Using LDA in GPAW 26.7.0, the Fermi velocity and maximum zone-centre phonon frequency without LO shift were calculated for 11 crystals that contain tantalum, and the results are tabulated below.

| crystal | mean Fermi velocity (×10⁵ m/s) | max. phonon at Γ, no LO shift (cm⁻¹) |
|---|---|---|
| TaMoC2 (P-3m1) | 3.991 | 677.49 |
| TaNbC2 (P-3m1) | 4.375 | 633.77 |
| TaS2 (CdI2 type) | 5.662 | 377.53 |
| TiTaMo2 (Heusler) | 5.226 | 273.83 |
| TaGe (rock salt) | 6.036 | 248.72 |
| TiTaCu2 (Heusler) | 2.151 | 240.66 |
| Ta3Mo (P4/mmm) | 5.575 | 204.89 |
| TaGaNi2 (Heusler) | 3.733 | 202.10 |
| TaW (Fd-3m) | 7.216 | 201.02 |
| Ta3Nb (P4/mmm) | 5.263 | 196.72 |
| TaGaPt2 (Heusler) | 5.210 | 149.02 |

Values of Fermi velocity range from 2.151 ×10⁵ m/s for TiTaCu2 to 7.216 ×10⁵ m/s for TaW. No clear link between the Fermi velocity and the maximum zone-centre phonon frequency without LO shift appears in these data.